# Table of band gaps for crystals that contain germanium

Here the calculated band gaps are shown for 8 crystals that contain germanium. The values come from revPBE calculations carried out in Elk. The crystal structures used here were relaxed beforehand with PBE. The mean atomic mass follows from the formula of each crystal, so it is known before any calculation is run.

```
crystal             band gap (eV)  mean atomic mass (u)
SiGeO4 (Cmmm)               2.760                    27
GeSnO4 (Cmmm)               0.694                    43
SiGe (zinc blende)          0.671                    50
SiGe (Cm)                   0.589                    50
SiGe (wurtzite)             0.417                    50
SiGe (NiAs type)            0.000                    50
GeSn (I-4m2)                0.000                    96
Ge2TeS (P4/mmm)             0.000                    76
```

Across most of the table, the crystals with a larger band gap are the ones with a lower mean atomic mass.